## Substitution energy, change in volume per atom and distance to the site's neighbours of zirconium-doped crystals

For 13 zirconium-doped crystals, the substitution energy, change in volume per atom and distance to the site's neighbours were obtained from PET-OMat-S calculations carried out in UPET 0.3.1, and the results are compiled below.

| crystal | crystal structure | defect | substitution energy (eV) | change in volume (%) | mean distance to neighbours (Å) |
|---|---|---|---|---|---|
| TiO2 | P4_2/mnm | Zr-doped, cell of 24 atoms | -0.99 | 3.56 | 2.0903 |
| HfTaC2 | R-3m | Zr-doped, cell of 28 atoms | -0.47 | 1.08 | 2.3038 |
| TaCo2 | cubic Laves | Zr-doped, cell of 24 atoms | -0.18 | 1.07 | 2.8574 |
| TiTaNi4 | F-43m | Zr-doped, cell of 24 atoms | -0.09 | 1.56 | 2.8714 |
| Hf4TiN5 | I4/mmm | Zr-doped, cell of 50 atoms | 0.03 | 0.18 | 2.2776 |
| TiTa3C4 | Pm-3m | Zr-doped, cell of 32 atoms | 0.11 | 1.28 | 2.2884 |
| Sc3GaO6 | R-3 | Zr-doped, cell of 40 atoms | 0.18 | 0.15 | 2.1137 |
| ThAu | Cmcm | Zr-doped, cell of 24 atoms | 0.50 | -1.85 | 3.0532 |
| ZnTe | zinc blende | Zr-doped, cell of 32 atoms | 1.20 | 2.28 | 2.8280 |
| LiGdSe2 | R-3m | Zr-doped, cell of 28 atoms | 1.44 | -1.73 | 2.7425 |
| YHSe | P-6m2 | Zr-doped, +0.5% biaxial strain in the (0001) plane, cell of 24 atoms | 1.66 | -1.02 | 2.0639 |
| Sr5Mg | R32 | Zr-doped, cell of 24 atoms | 1.94 | -3.09 | 3.7862 |
| LaYAl2O6 | R32 | Zr-doped, cell of 40 atoms | 2.41 | -0.58 | 2.1513 |

In most cases, the substitution energy is lower where the change in volume per atom is larger. One counterexample is found in Zr-doped ZnTe, whose change in volume per atom is larger than that of Zr-doped TaCo2 (2.28 % against 1.07 %) while its substitution energy is higher (1.20 eV against -0.18 eV). A further exception was found for Zr-doped LaYAl2O6 and Zr-doped ThAu. The larger change in volume per atom was obtained for Zr-doped LaYAl2O6 (-0.58 % against -1.85 %), yet its substitution energy (2.41 eV) is higher than that of Zr-doped ThAu (0.50 eV). The 4 crystals that contain titanium show a mean substitution energy of -0.23 eV, compared with 0.96 eV for the remaining ones. The upper end of the substitution energy range is occupied by Zr-doped LaYAl2O6 (2.41 eV) and the lower end by Zr-doped TiO2 (-0.99 eV). Neutral defects are considered, with energies referenced to the pure elements as the source and sink of atoms.